The rows hold 8 crystals of space group P4/mmm that contain iodine. Their band gap and formation energy are calculated values, obtained with PBE+D3(BJ) in GPAW 26.7.0. Unlike the other values, mean atomic mass is taken directly from the formula.

| crystal | mean atomic mass (u) | band gap (eV) | formation energy (eV/atom) |
|---|---|---|---|
| Cs3HI2 | 108.92 | 3.016 | -1.17 |
| Rb3HI2 | 85.20 | 3.226 | -1.14 |
| K3HI2 | 62.02 | 3.537 | -1.14 |
| K2CaH2I2 | 53.44 | 3.480 | -1.11 |
| Na3HI2 | 53.96 | 3.735 | -0.98 |
| MnI2 | 102.91 | 0.000 | -0.26 |
| CuI2 | 105.78 | 0.000 | -0.08 |
| CoI2 | 104.24 | 0.000 | 0.18 |

Where the band gap is larger, the mean atomic mass is mostly lower. Cs3HI2 breaks the tendency. With 3.016 eV, its band gap is larger than the 0.000 eV of MnI2. Its mean atomic mass of 108.92 u is higher than the 102.91 u of MnI2.